The table lists outward shift of the neighbours, defect formation energy, maximum shift of a host atom and density of states near the Fermi level for 10 point defects in crystals that contain nickel, calculated with PBEsol in the unnamed plane-wave code.

<table>
<tr><th>crystal</th><th>crystal structure</th><th>defect</th><th>mean outward shift of neighbours (Å)</th><th>defect formation energy (eV)</th><th>max. shift of a host atom (Å)</th><th>DOS within 0.4 eV of the Fermi level (states/eV per atom)</th></tr>
<tr><td>FeCo2Ni</td><td>P3m1</td><td>Ni vacancy, cell of 35 atoms</td><td>-0.03</td><td>2.044</td><td>0.04</td><td>1.099</td></tr>
<tr><td>NiPdGe</td><td>P4/nmm</td><td>Ni-on-Pd antisite, cell of 24 atoms</td><td>-0.02</td><td>0.761</td><td>0.08</td><td>0.228</td></tr>
<tr><td>NiMoP</td><td>P-62m</td><td>P vacancy (3-fold site), cell of 26 atoms</td><td>0.00</td><td>3.291</td><td>0.09</td><td>0.643</td></tr>
<tr><td>MnFe2Ni6Pd3</td><td>Pm</td><td>Ni vacancy (next to 2 Fe, 2 Mn, 4 Ni and 4 Pd), cell of 23 atoms</td><td>-0.02</td><td>1.604</td><td>0.10</td><td>0.791</td></tr>
<tr><td>NiSi</td><td>P2_13</td><td>Si vacancy, cell of 31 atoms</td><td>0.07</td><td>-0.292</td><td>0.11</td><td>0.336</td></tr>
<tr><td>Ni3IrSi4</td><td>Pm</td><td>Ir-on-Ni antisite (site 3 of 3), cell of 32 atoms</td><td>0.05</td><td>-0.398</td><td>0.12</td><td>0.268</td></tr>
<tr><td>Al7Ni</td><td>C2/m</td><td>Al-on-Ni antisite, cell of 32 atoms</td><td>0.07</td><td>0.964</td><td>0.14</td><td>0.413</td></tr>
<tr><td>VNi2</td><td>Immm</td><td>V-on-Ni antisite, cell of 27 atoms</td><td>0.01</td><td>1.841</td><td>0.14</td><td>0.946</td></tr>
<tr><td>Ni3S4</td><td>Fd-3m</td><td>Ni vacancy (6-fold site), cell of 27 atoms</td><td>-0.04</td><td>2.436</td><td>0.14</td><td>0.586</td></tr>
<tr><td>Al5Ni3</td><td>C2/m</td><td>Al vacancy (next to 7 Al and 5 Ni), cell of 31 atoms</td><td>-0.04</td><td>1.316</td><td>0.85</td><td>0.425</td></tr>
</table>

On the whole, density of states near the Fermi level and defect formation energy rise together in this table: where the density of states near the Fermi level is higher, the defect formation energy is mostly higher too. The tendency does not hold for the Ni vacancy in FeCo2Ni and the P vacancy in NiMoP. Although the density of states near the Fermi level of the Ni vacancy in FeCo2Ni is higher (1.099 states/eV per atom compared with 0.643 states/eV per atom), its defect formation energy of 2.044 eV is lower than the 3.291 eV of the P vacancy in NiMoP. The highest density of states near the Fermi level in the table belongs to the Ni vacancy in FeCo2Ni (1.099 states/eV per atom), the lowest to the Ni-on-Pd antisite in NiPdGe (0.228 states/eV per atom).

The defect energies are given for neutral defects, with atoms exchanged with the pure elements.